Here we look at 10 crystals of three elements. Their formation energy and Fermi velocity were calculated with r2SCAN+rVV10, using the unnamed plane-wave code, and are collected in the table.

```
crystal  structure  formation energy (eV/atom)  mean Fermi velocity (×10⁵ m/s)
Ti2CdPb       Pmmm                       -0.03                             3.5
AlCuPt2     P4/mmm                       -0.74                             6.6
InNi2Cu     P4/mmm                       -0.06                             4.4
ZnGeN2       P-6m2                        0.62                             3.6
TaNbP2       P-6m2                       -1.08                             4.2
AlNi2Cu     P4/mmm                       -0.38                             4.7
Al2PN        P-3m1                       -0.35                            10.5
Ti2AlW      P4/mmm                       -0.30                             4.2
MoGeO2        R-3m                       -1.34                             6.6
TaCo2Rh     P4/mmm                       -0.25                             3.6
```

Looking down the formation energy column, the largest value belongs to ZnGeN2 (0.62 eV/atom) and the smallest to MoGeO2 (-1.34 eV/atom). On the whole, the formation energy decreases as the Fermi velocity increases. A case that runs against it is Al2PN, whose Fermi velocity of 10.5 ×10⁵ m/s exceeds the 4.2 ×10⁵ m/s of TaNbP2, while its formation energy of -0.35 eV/atom is higher than the value for TaNbP2, -1.08 eV/atom.